### Maximum gap near the Fermi level and distance to the site's neighbours of point defects in crystals that contain oxygen: calculated values

This table contains 13 point defects in crystals that contain oxygen. Their maximum gap near the Fermi level and distance to the site's neighbours were computed in the unnamed code with HISS.

```
crystal,crystal structure,defect,max. gap near the Fermi level (eV),mean distance to neighbours (Å)
YTaO4,P2/c,"Sc-doped, cell of 24 atoms",6.80,2.37
GeO2,rutile,6.25% Se,3.94,1.97
Pb3O4,Pbam,"Sn-doped, cell of 28 atoms",2.40,2.09
PbO2,Pa-3,"N-doped, cell of 48 atoms",0.62,2.19
HfO2,P4_2/nmc,6.25% Co,3.37,1.79
ZrO2,P2_1/c,6.25% Ru,3.49,2.13
SiO2,I-42d,"Ge-doped, cell of 24 atoms",2.61,2.39
MgWO4,P2/c,12.5% Cu,4.56,2.09
BaO,NiAs type,"Rb-doped, cell of 36 atoms",4.52,2.90
Bi2SeO2,I4/mmm,"Sb-doped, cell of 45 atoms",1.75,2.08
Mg3Nb6O11,P-3m1,"Ta-doped, cell of 40 atoms",1.59,2.10
SrO2,Cmcm,6.25% Ba,5.37,2.63
MgAl2O4,Cmcm,"As-doped, cell of 70 atoms",6.14,2.08
```

The maximum gap near the Fermi level ranges from 0.62 eV for N-doped PbO2 to 6.80 eV for Sc-doped YTaO4. In this set, the maximum gap near the Fermi level and the distance to the site's neighbours appear to be unrelated. Although MgWO4 with 12.5% Cu and Rb-doped BaO have almost equal maximum gaps near the Fermi level (4.56 eV and 4.52 eV), their distances to the site's neighbours are clearly different, at 2.09 Å and 2.90 Å.